**Minimum direct gap, minimum optical phonon frequency and bulk modulus of selected crystals of four elements**

Below are 18 crystals of four elements with their minimum direct gap, minimum optical phonon frequency and bulk modulus. The values come from PBEsol calculations in the unnamed plane-wave code.

| crystal | structure | minimum direct gap (eV) | min. optical phonon at Γ (cm⁻¹) | bulk modulus (GPa) |
|---|---|---|---|---|
| SrLi2CdSb2 | Pmc2_1 | 0.4 | 33.07 | 30.93 |
| AlGa2In2N5 | I-4m2 | 0.8 | 88.58 | 167.02 |
| Sc2GaIn2N5 | R-3m | 1.7 | 77.92 | 200.29 |
| AlGa5As5P | P3m1 | 0.6 | 37.80 | 72.05 |
| Al2Au2SeS3 | C2 | 1.9 | 32.23 | 51.44 |
| Cs2CuAgO2 | C2/m | 1.3 | 21.23 | 21.93 |
| Al2GaInSb4 | Pmm2 | 0.5 | 41.90 | 50.42 |
| Sr2Ca2As2O | Imm2 | 1.1 | 69.44 | 52.84 |
| Mg3Cd3SeS5 | Pmm2 | 1.0 | 48.97 | 78.55 |
| LiPbBO4 | I-4 | 1.7 | 160.74 | 76.22 |
| LuInSi2O7 | C2 | 3.5 | 96.24 | 154.28 |
| Sc2Ga2InN5 | C2/m | 2.0 | 81.52 | 200.59 |
| Mg2SiGeN4 | Pc | 3.6 | 168.00 | 166.08 |
| ScAl2Cu3O6 | C2/m | 2.1 | 70.67 | 167.94 |
| ZrTiCo2Bi2 | P-4m2 | 1.0 | 72.26 | 135.10 |
| ZnCdHgS3 | Imm2 | 0.6 | 32.12 | 66.12 |
| Mg2ZnCdO4 | Pm | 1.2 | 77.14 | 119.06 |
| ZnSnAsP | I2_12_12_1 | 0.3 | 68.26 | 66.88 |

- At 168.00 cm⁻¹, the minimum optical phonon frequency of Mg2SiGeN4 is the highest in the table. That of Cs2CuAgO2, 21.23 cm⁻¹, is the lowest.
- On the whole, the minimum optical phonon frequency is higher where the bulk modulus is higher.
- Compare ScAl2Cu3O6 with LiPbBO4: the bulk modulus is 167.94 GPa and 76.22 GPa respectively, so ScAl2Cu3O6 has the higher bulk modulus, yet its minimum optical phonon frequency is lower (70.67 cm⁻¹ against 160.74 cm⁻¹).
- Likewise, Sc2Ga2InN5 and Mg2SiGeN4 do not follow the pattern. Sc2Ga2InN5 has the higher bulk modulus, 200.59 GPa against 166.08 GPa. Its minimum optical phonon frequency, however, is lower than the one obtained for Mg2SiGeN4: 81.52 cm⁻¹ compared with 168.00 cm⁻¹.
- The bulk modulus hardly differs between AlGa2In2N5 and Mg2SiGeN4 (167.02 GPa, 166.08 GPa), while the minimum optical phonon frequency does: 88.58 cm⁻¹ against 168.00 cm⁻¹.
- The 4 crystals that contain nitrogen have a mean minimum optical phonon frequency of 104.00 cm⁻¹. The others average 61.58 cm⁻¹.